**Crystals that contain lead: formation energy and volume per atom**

For this part of the report, 6 crystals that contain lead were calculated with r2SCAN+rVV10 in the unnamed code, and their formation energy and volume per atom are given in the table.

```
crystal    structure  formation energy (eV/atom)  volume per atom (Å³)
Sn2PbSeS2       Cmcm                     −0.5390                  25.7
PbO2            Pbcn                     −1.0340                  13.5
SiSn2PbO8       Cmmm                     −1.8871                  11.2
KLi3PbO4         P-1                     −1.7208                  12.1
CdPbTe2         R-3m                     −0.4416                  30.8
ZnPbS2         P-6m2                     −0.5909                  27.7
```

Of all the crystals in the table, CdPbTe2 had the highest formation energy (−0.4416 eV/atom), and SiSn2PbO8 had the lowest formation energy (−1.8871 eV/atom). Crystals with a larger volume per atom tended to have a higher formation energy as well. An exception to this was ZnPbS2: its volume per atom (27.7 Å³) was larger than that of Sn2PbSeS2 (25.7 Å³), but its formation energy (−0.5909 eV/atom) was lower than that of Sn2PbSeS2 (−0.5390 eV/atom).